### Computed density of states near the Fermi level and volume per atom for crystals that contain hafnium

The table lists the density of states near the Fermi level and volume per atom of 12 crystals that contain hafnium, calculated with PBEsol in VASP 6.6.1. The mean atomic mass follows from the chemical formula alone.

| crystal | DOS within 0.2 eV of the Fermi level (states/eV per atom) | volume per atom (Å³) | mean atomic mass (u) |
|---|---|---|---|
| Hf2CrCN2 (I4/mmm) | 0.34 | 10.8 | 75 |
| Hf4MoN5 (R-3m) | 0.39 | 11.0 | 88 |
| HfVO4 (Cmmm) | 0.58 | 11.0 | 49 |
| HfV2WSi4 (Pm) | 0.78 | 14.2 | 72 |
| ZrHfGeN (R3m) | 0.41 | 15.3 | 89 |
| HfCuGe (I4/mmm) | 0.27 | 15.6 | 105 |
| HfVSiGe (Pmm2) | 0.68 | 15.7 | 83 |
| Hf3NbAlSi3 (Pm) | 0.25 | 16.7 | 92 |
| ZrHf5C2 (C2) | 0.74 | 17.7 | 126 |
| HfTa (R-3m) | 1.35 | 19.6 | 180 |
| ZrHf5 (P-6m2) | 0.82 | 21.4 | 164 |
| MgHfAg2Se4 (P-3m1) | 0.45 | 24.1 | 92 |

MgHfAg2Se4 has the largest volume per atom in the set, 24.1 Å³, while Hf2CrCN2 has the smallest volume per atom, 10.8 Å³. As a tendency, the mean atomic mass increases with the volume per atom. MgHfAg2Se4 and ZrHf5C2 are one exception to this tendency: MgHfAg2Se4 has the larger volume per atom (24.1 Å³ against 17.7 Å³), yet its mean atomic mass is lower (92 u against 126 u). The mean volume per atom is 12.4 Å³ for the 3 crystals that contain nitrogen and 17.3 Å³ for the others.